## Maximum atomic spin moment, maximum shift of a host atom and defect formation energy of germanium vacancies

The table lists the maximum atomic spin moment, maximum shift of a host atom and defect formation energy of 10 germanium vacancies. All values were calculated with r2SCAN in the unnamed plane-wave code.

| crystal | crystal structure | defect | max. spin moment of an atom (μB) | max. shift of a host atom (Å) | defect formation energy (eV) |
|---|---|---|---|---|---|
| ZrHfGe2O8 | I-4 | Ge vacancy (site 1 of 2), cell of 23 atoms | 0.758 | 0.142 | 11.177 |
| ZrHfTiGeO8 | I-4 | Ge vacancy, cell of 59 atoms | 0.759 | 0.143 | 11.358 |
| K2GeAs2 | Ibam | Ge vacancy, cell of 29 atoms | 0.339 | 0.178 | 3.290 |
| LiGe2N3 | Cmc2_1 | Ge vacancy, cell of 35 atoms | 1.130 | 0.216 | 8.750 |
| SiGe4SnN8 | I-4 | Ge vacancy, cell of 27 atoms | 0.644 | 0.239 | 7.731 |
| SiGe3Sn2N8 | R3m | Ge vacancy, cell of 27 atoms | 0.651 | 0.320 | 6.765 |
| Sr3GeO5 | P-43m | Ge vacancy, cell of 35 atoms | 0.694 | 0.342 | 10.254 |
| Si11Ge3 | Cm | Ge vacancy (site 3 of 3), cell of 55 atoms | 0.000 | 0.435 | 3.951 |
| CaGe2O5 | P-1 | Ge vacancy (site 3 of 3), cell of 31 atoms | 0.835 | 0.539 | 11.867 |
| LaYGeO5 | Pc | Ge vacancy (site 1 of 2), cell of 31 atoms | 0.705 | 0.999 | 9.638 |

The maximum atomic spin moment was largest for the Ge vacancy in LiGe2N3 and smallest for the Ge vacancy in Si11Ge3, with values of 1.130 μB and 0.000 μB. In most pairs of crystals, the one with the larger maximum atomic spin moment also had the higher defect formation energy. Not every pair followed it. The Ge vacancy in LiGe2N3 had a larger maximum atomic spin moment than the Ge vacancy in ZrHfGe2O8 (1.130 μB against 0.758 μB), but a defect formation energy of 8.750 eV, which was lower than the 11.177 eV of the Ge vacancy in ZrHfGe2O8. The 3 crystals that contain silicon had a mean maximum atomic spin moment of 0.432 μB, the others one of 0.746 μB.

The energies listed are for neutral defects, taking the pure elements as the source and sink of exchanged atoms.